The table lists the work function and density of states near the Fermi level of 6 films that contain iridium, calculated with revPBE in GPAW. Before these calculations, PBE relaxes the crystal structures.

| crystal | crystal structure | film | work function (eV) | DOS within 0.2 eV of the Fermi level (states/eV per atom) |
|---|---|---|---|---|
| Ir2P(111) | – | 10 Å, Ir at the surface | 4.802 | 0.3 |
| HfIrSi2(100) | Pmn2_1 | 6.1 Å | 4.323 | 0.5 |
| IrSi(001) | Pnma | 9.5 Å | 4.662 | 0.5 |
| Ir4Ru2P3(111) | – | 10 Å, Ru at the surface | 4.420 | 0.8 |
| NbIrGe(010) | Pnma | 3.9 Å | 4.477 | 0.9 |
| Co2NiIr(110) | Pmmm | 4.2 Å | 4.953 | 1.4 |

The table reveals no clear link between the density of states near the Fermi level and the work function.